**Calculated density, volume per atom and band gap for crystals of space group Amm2 that contain arsenic**

Calculations with r2SCAN in GPAW 26.7.0 gave the density, volume per atom and band gap of 14 crystals of space group Amm2 that contain arsenic, which are collected in the table. The mean atomic mass in the table is not a result of the calculations. It follows directly from the chemical formula.

| crystal | density (g/cm³) | mean atomic mass (u) | volume per atom (Å³) | band gap (eV) |
|---|---|---|---|---|
| In4SbAs3 | 5.57 | 100.73 | 30.0 | 0.0 |
| In3BSb2As2 | 5.71 | 93.58 | 27.2 | 0.0 |
| AlIn3SbAs3 | 5.23 | 89.75 | 28.5 | 0.3 |
| Ga2In2SbAs3 | 5.49 | 89.45 | 27.1 | 0.0 |
| AlIn3SbAs2P | 5.03 | 84.25 | 27.8 | 0.4 |
| AlIn2BSb2As2 | 5.32 | 82.60 | 25.8 | 0.0 |
| Al2In2SbAs3 | 4.84 | 78.77 | 27.0 | 0.3 |
| Ga4SbAs3 | 5.34 | 78.18 | 24.3 | 0.2 |
| Ga4SbAs2P | 5.09 | 72.68 | 23.7 | 0.2 |
| Cu8SbAs3 | 8.08 | 71.24 | 14.6 | 0.0 |
| Al3BSb2As2 | 4.31 | 60.64 | 23.4 | 0.2 |
| GaAl3As4 | 4.08 | 56.29 | 22.9 | 1.6 |
| AlB3As4 | 4.64 | 44.89 | 16.1 | 0.7 |
| K4Li2AsP | 1.95 | 34.52 | 29.4 | 1.3 |

The highest density in the table is that of Cu8SbAs3, at 8.08 g/cm³, and the lowest is that of K4Li2AsP, at 1.95 g/cm³. The data indicate that a lower density is usually found alongside a larger band gap. AlIn3SbAs2P and Al3BSb2As2 do not follow the tendency. The band gap is 0.4 eV for AlIn3SbAs2P and 0.2 eV for Al3BSb2As2, so larger for AlIn3SbAs2P, while the density of AlIn3SbAs2P (5.03 g/cm³) is higher than that of Al3BSb2As2 (4.31 g/cm³). A mean density of 5.46 g/cm³ is found for the 11 crystals that contain antimony, and one of 3.56 g/cm³ for the others.